The values below are calculated, not measured. They give the minimum direct gap, density and mean nearest-neighbour distance of 12 crystals of four elements, from r2SCAN+D4 runs in the unnamed plane-wave code. The calculations do not give the mean atomic mass. We obtain it from the formula.

```
crystal     structure  minimum direct gap (eV)  density (g/cm³)  mean atomic mass (u)  mean nearest-neighbour distance (Å)
HC4BrN            P-1                      1.7              2.5                 20.42                                1.342
LiH3CO3        Pna2_1                      5.9              1.6                  8.75                                1.197
Li3Al2GaO6       C2/m                      6.5              4.1                 20.04                                1.955
Zn3Cd2SeS4      I-4m2                      1.8              4.7                 62.82                                2.408
AlAgSiS4          I-4                      3.5              3.2                 41.60                                2.207
Zn2AlInO5    P6_3/mmc                      2.2              5.8                 39.17                                1.942
MgCdHg3S5        Imm2                      0.8              6.0                 89.88                                2.516
Ga3InTeSe3       P3m1                      0.3              5.2                 86.06                                2.530
Zn2GaAgSe4      I-42m                      1.3              5.5                 78.03                                2.445
GaIn3Cd2O8       R-3m                      1.6              6.9                 54.79                                2.092
LaBiTeO2         I4mm                      1.6              8.0                101.50                                2.565
Al2Ga2SiO8       C2/m                      4.5              4.5                 26.88                                1.768
```

The table shows a trend. When the mean atomic mass is higher, the mean nearest-neighbour distance is mostly larger too. Compare Al2Ga2SiO8 and Li3Al2GaO6: mean atomic mass 26.88 u and 20.04 u, mean nearest-neighbour distance 1.768 Å and 1.955 Å. Here the crystal with the higher mean atomic mass has the smaller mean nearest-neighbour distance, against the trend. Compare HC4BrN with Li3Al2GaO6. Their mean atomic mass is close, 20.42 u and 20.04 u. But the mean nearest-neighbour distance is 1.342 Å for HC4BrN and 1.955 Å for Li3Al2GaO6.